# The mean nearest-neighbour distance and electron affinity of sheets that contain molybdenum

None of the values in this table are measured. The mean nearest-neighbour distance and electron affinity of these 14 sheets that contain molybdenum come from LDA calculations carried out in SIESTA.

```
crystal	form	mean nearest-neighbour distance (Å)	electron affinity (eV)
ZrMo2O8	single layer	1.783	5.82
NbReMo2S8	single layer	2.383	4.45
MoS2	4 layers	2.389	4.64
WMoS4	3 layers	2.390	4.51
Mo2SeS3	2 layers	2.410	4.68
WMoSe2S2	single layer	2.432	4.01
Mo2Se3S	2 layers	2.457	4.14
MoSe2	2 layers	2.527	4.23
WMoSe4	3 layers	2.529	4.32
W2MoSe6	single layer	2.532	3.89
MoTe2	single layer	2.716	3.90
W2MoTe6	single layer	2.717	3.82
WMoTe4	2 layers	2.717	4.05
MoTe4Br	single layer	2.777	4.40
```

The largest electron affinity in the table belongs to ZrMo2O8, at 5.82 eV, and the smallest to W2MoTe6, at 3.82 eV. Here electron affinity and mean nearest-neighbour distance tend to go in opposite directions: where the electron affinity is larger, the mean nearest-neighbour distance is mostly smaller. MoTe4Br and WMoSe2S2 run against this: MoTe4Br has the larger electron affinity (4.40 eV against 4.01 eV), yet its mean nearest-neighbour distance is larger (2.777 Å against 2.432 Å).